Calculated volume per atom, longitudinal speed of sound and transverse speed of sound for crystals that contain cobalt

For 13 crystals that contain cobalt, SevenNet-0 calculations in SevenNet 0.13.0 yield the volume per atom, longitudinal speed of sound and transverse speed of sound shown in the table.

| crystal | volume per atom (Å³) | longitudinal speed of sound (km/s) | transverse speed of sound (km/s) |
|---|---|---|---|
| In2Co3Bi2 (C2/m) | 19.2 | 3.64 | 1.7 |
| Ti2FeCoSb2 (R3m) | 17.1 | 4.83 | 2.3 |
| CoRh (WC type) | 12.6 | 4.49 | 2.3 |
| Al2CoCu (P4/mmm) | 12.6 | 5.46 | 2.5 |
| CoCu6Ag (P4/mmm) | 12.6 | 4.36 | 2.0 |
| FeCoNiPt (Pmmm) | 12.4 | 3.68 | 1.9 |
| Co3Pd (Imm2) | 12.2 | 4.94 | 2.4 |
| Fe3Co3Pb2C2 (Pmmm) | 12.1 | 4.35 | 2.1 |
| ThCo2H2 (P6/mmm) | 11.7 | 4.01 | 1.5 |
| LiCoIrSi (F-43m) | 11.6 | 5.05 | 2.4 |
| Fe3Co4Ni4Pt (Pmm2) | 11.4 | 4.76 | 2.2 |
| Co5Cu3 (R-3m) | 11.4 | 5.04 | 2.4 |
| Fe2CoNi (R-3m) | 11.3 | 5.22 | 2.4 |

The longitudinal speed of sound ranges from 3.64 km/s for In2Co3Bi2 up to 5.46 km/s for Al2CoCu. The longitudinal speed of sound and the transverse speed of sound mostly increase together across the table. One exception is CoCu6Ag compared with Fe3Co3Pb2C2. Its longitudinal speed of sound is higher (4.36 km/s against 4.35 km/s), while its transverse speed of sound is lower (2.0 km/s against 2.1 km/s).